For 8 crystals that contain oxygen, the mean nearest-neighbour distance, refractive index and density were calculated with PBEsol in the unnamed code, and the results are collected below.

```
crystal             mean nearest-neighbour distance (Å)  long-wavelength refractive index  density (g/cm³)
LiGaMo2O8 (P-1)                                    1.80                              1.96             4.24
ZrTiO4 (I-4m2)                                     1.98                              2.36             4.41
BaGa2O4 (P6_322)                                   1.98                              1.87             5.14
CsKNb2O6 (R3m)                                     2.07                              2.29             5.47
Ba3SrNb2O9 (P-3m1)                                 2.16                              2.14             5.94
TaNbGa2O8 (Cm)                                     1.89                              2.10             6.02
BaZr2PbO6 (Fm-3m)                                  2.25                              2.44             7.18
Pb3O4 (Pbam)                                       2.24                              2.62             9.79
```

At 2.62, the refractive index of Pb3O4 is the highest in the table. At the other end stands BaGa2O4, whose refractive index of 1.87 is the lowest. Crystals with a higher refractive index tend to have a larger mean nearest-neighbour distance as well. One exception is ZrTiO4, which has a higher refractive index than Ba3SrNb2O9 (2.36 against 2.14) but a smaller mean nearest-neighbour distance (1.98 Å against 2.16 Å).